This exercise uses calculated data for 13 crystals of space group Fm-3m. The table gives minimum direct gaps, obtained with mBJ in VASP 6.6.1. Before these calculations, all structures had been relaxed with PBEsol. The mean atomic mass is not a calculated result. It follows directly from the chemical formula.

| crystal | minimum direct gap (eV) | mean atomic mass (u) |
|---|---|---|
| K2SiF6 | 11.899 | 24 |
| Rb2MgZnH6 | 2.914 | 27 |
| Ca6TiO8 | 4.685 | 28 |
| Ca6HfO8 | 5.806 | 36 |
| KLaTi2O6 | 2.781 | 37 |
| Sr2ZrTiO6 | 3.458 | 41 |
| Sr2ZrSnO6 | 5.633 | 48 |
| Ba2ZrTiO6 | 3.317 | 51 |
| Ba2ZnMoO6 | 3.076 | 53 |
| Sr2ZrHfO6 | 4.757 | 54 |
| TiSiPb2O6 | 2.200 | 59 |
| Tl2SiF6 | 6.493 | 61 |
| ZrSnPb2O6 | 3.704 | 72 |

Sorting by the mean atomic mass does not put the minimum direct gap in any clear order. The two quantities appear unrelated here. For K2SiF6 the minimum direct gap is 11.899 eV, the largest value in the table. For TiSiPb2O6 it is 2.200 eV, the smallest value.